## Crystals of space group P6_3/mmc: mean nearest-neighbour distance and formation energy

LDA calculations in Quantum ESPRESSO 7.5 gave the mean nearest-neighbour distance and formation energy listed here for 13 crystals of space group P6_3/mmc.

| crystal | mean nearest-neighbour distance (Å) | formation energy (eV/atom) |
|---|---|---|
| ZrSe2 | 2.674 | -1.1991 |
| Li2CuAs | 2.452 | -0.5463 |
| KCuTe | 2.841 | -0.5556 |
| CsLiO | 2.361 | -1.5109 |
| GaInO3 | 1.971 | -2.0682 |
| Tl3Ge | 3.219 | 0.1685 |
| TiClF | 2.069 | -2.1315 |
| ZrClF | 2.199 | -2.0541 |
| WMoN2 | 2.145 | -0.7089 |
| KAuTe | 2.972 | -0.6120 |
| TiMn2 | 2.417 | -0.3380 |
| ScGaO3 | 1.943 | -3.0713 |
| LiAgO | 2.067 | -0.9077 |

At the extremes of formation energy stand Tl3Ge with 0.1685 eV/atom and ScGaO3 with -3.0713 eV/atom. In most pairs of crystals, the one with the larger mean nearest-neighbour distance also has the higher formation energy. Compare ZrClF and LiAgO: the mean nearest-neighbour distance is 2.199 Å against 2.067 Å, so larger for ZrClF, but the formation energy of ZrClF, -2.0541 eV/atom, is lower than the -0.9077 eV/atom of LiAgO. KAuTe is another exception: its mean nearest-neighbour distance is larger than that of TiMn2 (2.972 Å against 2.417 Å), yet its formation energy of -0.6120 eV/atom is lower than the -0.3380 eV/atom of TiMn2. Averaged over the 4 crystals that contain oxygen, the formation energy is -1.8895 eV/atom, against -0.8863 eV/atom for the remainder.